## Computed maximum atomic spin moment, distance to the site's neighbours and maximum gap near the Fermi level across point defects in crystals that contain oxygen

We ran r2SCAN calculations in the unnamed plane-wave code for 10 point defects in crystals that contain oxygen, and the table shows the resulting maximum atomic spin moment, distance to the site's neighbours and maximum gap near the Fermi level.

```
crystal    crystal structure                      defect  max. spin moment of an atom (μB)  mean distance to neighbours (Å)  max. gap near the Fermi level (eV)
La2MgMnO6                R-3  Li-doped, cell of 40 atoms                             2.528                            2.038                               2.711
GeNi2O4               spinel  Bi-doped, cell of 28 atoms                             1.656                            2.295                               1.763
MgO                rock salt  Ti-doped, cell of 54 atoms                             1.430                            2.160                               4.923
CaO                rock salt                    12.5% Ge                             0.851                            2.650                               0.899
CaWO4                 I4_1/a  Ti-doped, cell of 24 atoms                             0.687                            1.845                               3.427
SnSiO4                  Cmmm                     12.5% N                             0.673                            2.063                               1.845
Mg2Zn3O5                R-3m                    16.7% Cu                             0.649                            2.210                               1.099
Mg2GeO4               spinel   B-doped, cell of 56 atoms                             0.177                            1.533                               3.737
TiO2                P4_2/mnm  Br-doped, cell of 48 atoms                             0.159                            2.439                               2.083
ZrSiO4                I4_1/a  Ga-doped, cell of 60 atoms                             0.076                            1.837                               4.679
```

The distance to the site's neighbours mostly runs against the maximum gap near the Fermi level: when the maximum gap near the Fermi level is larger, the distance to the site's neighbours is usually smaller. The trend does not hold for Ti-doped MgO and Ti-doped CaWO4. Ti-doped MgO has a larger maximum gap near the Fermi level than Ti-doped CaWO4 (4.923 eV and 3.427 eV). Its distance to the site's neighbours of 2.160 Å is still larger than the 1.845 Å of Ti-doped CaWO4. The same happens with Br-doped TiO2 and Mg2Zn3O5 with 16.7% Cu. Although Br-doped TiO2 has a larger maximum gap near the Fermi level than Mg2Zn3O5 with 16.7% Cu (2.083 eV versus 1.099 eV), its distance to the site's neighbours of 2.439 Å is larger than that of Mg2Zn3O5 with 16.7% Cu, which is 2.210 Å. Among the crystals in the table, CaO with 12.5% Ge has the largest distance to the site's neighbours at 2.650 Å, and B-doped Mg2GeO4 has the smallest at 1.533 Å.